The table lists the Debye temperature, density and volume per atom of 7 crystals of space group C2/m, calculated with PET-MAD-S 1.6 in UPET 0.3.1. The mean atomic mass needs no calculation, since it follows from each formula.

```
crystal,mean atomic mass (u),elastic Debye temperature (K),density (g/cm³),volume per atom (Å³)
Ti2WMoC4,52.95,634,8.609,10.21
TiTa5C6,85.39,509,12.955,10.95
YSc4AlIn2N8,39.84,673,5.634,11.74
Sc3In2N5,43.45,650,6.106,11.82
Zr6CN5,52.45,642,7.075,12.31
Sn8Se5S3,90.04,240,5.666,26.39
Hg2Sn2Te3Se,137.55,155,7.817,29.22
```

There is no exception here: the order of the crystals by Debye temperature is the opposite of their order by mean atomic mass. Splitting the table by whether the crystals contain nitrogen gives a mean Debye temperature of 655 K for those 3 and 384 K for the others. YSc4AlIn2N8 has the highest Debye temperature in the table (673 K), and Hg2Sn2Te3Se has the lowest Debye temperature (155 K).